Shear modulus, longitudinal speed of sound and density computed for crystals that contain germanium

The table below gives the shear modulus, longitudinal speed of sound and density of 7 crystals that contain germanium. All values come from PET-OMat-S calculations carried out in UPET.

| crystal | structure | shear modulus (GPa) | longitudinal speed of sound (km/s) | density (g/cm³) |
|---|---|---|---|---|
| PdIrGe2 | P2_1 | 36.8 | 4.1 | 11.900 |
| NiIrGe2 | Pmn2_1 | 63.3 | 4.6 | 10.937 |
| Y2Re4SiGeC2 | Amm2 | 71.4 | 5.2 | 10.864 |
| Cr12CdHgGe2 | Fm-3 | 76.3 | 5.8 | 8.679 |
| Ni7Si2Ge2 | P3m1 | 41.2 | 5.5 | 7.688 |
| ZrNiGe | half-Heusler | 76.6 | 5.8 | 7.278 |
| Sc3GeSn | Pm-3m | 37.1 | 5.1 | 4.274 |

The table shows a general tendency for the longitudinal speed of sound to rise as the shear modulus rises. One exception concerns NiIrGe2 and Ni7Si2Ge2: NiIrGe2 has the higher shear modulus, 63.3 GPa compared with 41.2 GPa, but its longitudinal speed of sound, 4.6 km/s, is lower than the 5.5 km/s of Ni7Si2Ge2. PdIrGe2 and Sc3GeSn have nearly the same shear modulus, 36.8 GPa and 37.1 GPa, yet their longitudinal speed of sound differs clearly: 4.1 km/s against 5.1 km/s.